### Calculated mean nearest-neighbour distance, band gap, effective hole mass and Poisson's ratio of crystals of space group P31m

In this example we consider 11 crystals of space group P31m. For each of them the mean nearest-neighbour distance, band gap, effective hole mass and Poisson's ratio were calculated at the PBEsol level using VASP, and the results are collected in the following table. Calculations of this kind do not tell us whether all of these crystals can actually be made. Some of them exist only on paper.

```
crystal        mean nearest-neighbour distance (Å)  band gap (eV)  hole mass (mₑ)  Poisson's ratio
Ge5SnC6                                      1.988          2.159             0.4             0.19
Cd6Te5S                                      2.692          0.585             0.2             0.36
Al5GaN6                                      1.895          3.716             0.6             0.25
Li5AgI6                                      2.744          3.445             1.0             0.38
Mg3Si2GeP3N3                                 1.954          1.571             0.4             0.29
Zn3Be3Te2Se3S                                2.298          1.921             0.4             0.28
Al6As5N                                      2.223          0.693             0.3             0.28
B6SbP5                                       1.978          0.895             0.4             0.15
LiAg5I6                                      2.772          1.604             0.5             0.40
Mg6TeSe5                                     2.585          2.400             0.5             0.36
Al2GaB3N6                                    1.645          3.859             0.8             0.26
```

When we compare mean nearest-neighbour distance and Poisson's ratio, we find that the two tend to rise together: a larger mean nearest-neighbour distance mostly goes with a higher Poisson's ratio. The trend does not hold for B6SbP5 and Al2GaB3N6. Although the mean nearest-neighbour distance of B6SbP5 is larger (1.978 Å compared with 1.645 Å), its Poisson's ratio of 0.15 is lower than the 0.26 of Al2GaB3N6. Among these crystals, the Poisson's ratio is highest for LiAg5I6 and lowest for B6SbP5, with values of 0.40 and 0.15 respectively. Compare Mg3Si2GeP3N3 with B6SbP5. With a mean nearest-neighbour distance of 1.954 Å and 1.978 Å respectively, they are very close in this respect, whereas the Poisson's ratio is 0.29 for Mg3Si2GeP3N3 and 0.15 for B6SbP5.